Calculated density of states near the Fermi level and work function of single layers

In the table, 16 single layers are listed together with their density of states near the Fermi level and work function, obtained from r2SCAN+D3(BJ) calculations performed in GPAW.

```json
[
  {"crystal": "GaSb", "DOS within 0.2 eV of the Fermi level (states/eV per atom)": 0.4, "work function (eV)": 4.4},
  {"crystal": "YBr", "DOS within 0.2 eV of the Fermi level (states/eV per atom)": 1.4, "work function (eV)": 4.5},
  {"crystal": "VSe2", "DOS within 0.2 eV of the Fermi level (states/eV per atom)": 0.8, "work function (eV)": 5.1},
  {"crystal": "WTe2", "DOS within 0.2 eV of the Fermi level (states/eV per atom)": 0.1, "work function (eV)": 4.6},
  {"crystal": "IrO2", "DOS within 0.2 eV of the Fermi level (states/eV per atom)": 0.8, "work function (eV)": 6.6},
  {"crystal": "VMoS4", "DOS within 0.2 eV of the Fermi level (states/eV per atom)": 0.5, "work function (eV)": 6.1},
  {"crystal": "TaSe2", "DOS within 0.2 eV of the Fermi level (states/eV per atom)": 0.6, "work function (eV)": 4.7},
  {"crystal": "NbMoS4", "DOS within 0.2 eV of the Fermi level (states/eV per atom)": 0.5, "work function (eV)": 6.2},
  {"crystal": "NbMoSe4", "DOS within 0.2 eV of the Fermi level (states/eV per atom)": 0.5, "work function (eV)": 5.7},
  {"crystal": "TaWMo2S8", "DOS within 0.2 eV of the Fermi level (states/eV per atom)": 0.2, "work function (eV)": 5.9},
  {"crystal": "HfTe2", "DOS within 0.2 eV of the Fermi level (states/eV per atom)": 0.2, "work function (eV)": 4.8},
  {"crystal": "YCI", "DOS within 0.2 eV of the Fermi level (states/eV per atom)": 0.3, "work function (eV)": 4.4},
  {"crystal": "VS2", "DOS within 0.2 eV of the Fermi level (states/eV per atom)": 0.8, "work function (eV)": 5.6},
  {"crystal": "ReWMoS6", "DOS within 0.2 eV of the Fermi level (states/eV per atom)": 0.4, "work function (eV)": 4.3},
  {"crystal": "HfSnSe4", "DOS within 0.2 eV of the Fermi level (states/eV per atom)": 0.1, "work function (eV)": 6.1},
  {"crystal": "NbSe2", "DOS within 0.2 eV of the Fermi level (states/eV per atom)": 0.9, "work function (eV)": 5.7}
]
```

When the work function is compared with the density of states near the Fermi level across the table, no systematic trend emerges.